The table below lists the density, lattice parameter c and volume per atom of 10 crystals of space group I4_1/a that contain oxygen, as calculated with PET-OMAD-S+D3(BJ) in UPET. The mean atomic mass follows from the formula of each crystal and is not among the calculated results.

```
crystal,density (g/cm³),c (Å),volume per atom (Å³),mean atomic mass (u)
CaSeO4,4.23,11.4414,11.967,30.51
LaNbO4,5.88,11.4333,13.916,49.30
CaMoO4,4.46,11.1785,12.409,33.34
CaWO4,6.41,11.1153,12.439,47.99
SnSiO4,6.08,10.5791,9.603,35.13
ZrGeO4,6.16,10.4575,10.236,37.98
ZrSiO4,5.27,10.3906,9.630,30.55
HfGeO4,8.65,10.3904,10.084,52.52
HfSiO4,7.90,10.3231,9.482,45.10
AgO,8.13,9.0834,12.655,61.93
```

As a rule, though not always, the crystals whose density is higher are those whose lattice parameter c is smaller. Compare CaWO4 with ZrSiO4. The density of CaWO4 is 6.41 g/cm³, that of ZrSiO4 5.27 g/cm³, and yet the lattice parameter c of CaWO4 (11.1153 Å) is larger than that of ZrSiO4 (10.3906 Å). The 3 crystals that contain calcium have a mean lattice parameter c of 11.2451 Å, the others one of 10.3796 Å. The lattice parameter c ranges from 9.0834 Å for AgO to 11.4414 Å for CaSeO4.